## Calculated values of band gap, density, effective electron mass and volume per atom for crystals that contain yttrium

Using VASP, PBE calculations were carried out for 7 crystals that contain yttrium. The table holds their calculated band gap, density, effective electron mass and volume per atom.

| crystal | structure | band gap (eV) | density (g/cm³) | electron mass (mₑ) | volume per atom (Å³) |
|---|---|---|---|---|---|
| RbYS2 | R-3m | 2.343 | 3.6 | 0.575 | 27.66 |
| LaYSc2O6 | P3m1 | 3.520 | 5.1 | 1.078 | 13.36 |
| YScGaN3 | I4mm | 0.579 | 5.5 | 0.169 | 12.46 |
| Y2Sc3AlN6 | Cm | 0.301 | 4.8 | 0.243 | 12.22 |
| Y3GaIn2N6 | P4mm | 0.390 | 6.6 | 0.102 | 13.57 |
| YBO3 | R-3c | 3.316 | 5.8 | 0.764 | 8.53 |
| Y2Ge2O7 | Fd-3m | 2.990 | 5.7 | 0.316 | 11.43 |

The band gap was largest for LaYSc2O6, with 3.520 eV, and smallest for Y2Sc3AlN6, with 0.301 eV. The effective electron mass mostly rose with the band gap across the table. YScGaN3 (band gap 0.579 eV, effective electron mass 0.169 mₑ) and Y2Sc3AlN6 (band gap 0.301 eV, effective electron mass 0.243 mₑ) did not fit: the crystal with the larger band gap had the smaller effective electron mass. For the 3 entries that contain nitrogen, the mean band gap came to 0.423 eV. For the others it came to 3.042 eV.